## A look at density of states near the Fermi level and work function in films with (110) faces

Here are 10 films with (110) faces, each with its density of states near the Fermi level and work function. The numbers come from calculations with AM05, run in SIESTA 5.4.2. The atomic positions and cells come from an earlier relaxation with PBEsol.

```
crystal       crystal structure    film  DOS within 0.2 eV of the Fermi level (states/eV per atom)  work function (eV)
ZrN(110)              rock salt  11.3 Å                                                        0.4               2.150
ScN(110)              rock salt  11.1 Å                                                        0.1               2.670
V5S4(110)                  I4/m   6.3 Å                                                        1.0               3.424
HfAlPd(110)        half-Heusler   6.5 Å                                                        1.0               3.497
TiAl(110)                  Pmmm   7.1 Å                                                        1.1               3.885
TiTaSi4(110)               F222   8.3 Å                                                        0.5               3.982
Al2Cu(110)                 Pmmm   8.7 Å                                                        0.4               4.113
AlNi(110)             CsCl type  12.1 Å                                                        0.5               4.591
RuO2(110)                  Pa-3   6.8 Å                                                        0.6               4.694
WMoSi4(110)                C2/m   8.9 Å                                                        0.5               4.859
```

The work function and the density of states near the Fermi level do not follow each other in any obvious way. The work function is largest for WMoSi4(110) (4.859 eV) and smallest for ZrN(110) (2.150 eV).